Calculated with r2SCAN+D3(BJ) in the unnamed plane-wave code: density, lattice parameter a and effective electron mass of 6 crystals of space group R32. The mean atomic mass is not a calculated result. It follows from the formula.

| crystal | mean atomic mass (u) | density (g/cm³) | a (Å) | electron mass (mₑ) |
|---|---|---|---|---|
| AlInO3 | 38.0 | 6.028 | 5.17 | 0.29 |
| ScGa3O6 | 35.0 | 5.769 | 5.06 | 0.31 |
| YTlO3 | 68.3 | 7.832 | 5.73 | 0.29 |
| GaB2N3 | 22.2 | 3.428 | 4.71 | 0.72 |
| LaYAl2O6 | 37.8 | 6.006 | 5.30 | 1.16 |
| YInO3 | 50.3 | 6.147 | 5.62 | 0.35 |

Of all entries, YTlO3 shows the highest density (7.832 g/cm³) and GaB2N3 the lowest (3.428 g/cm³). Here the sequence by density matches the sequence by mean atomic mass entry for entry. Averaged over the 3 crystals that contain yttrium, the density comes to 6.662 g/cm³. Over the others it comes to 5.075 g/cm³.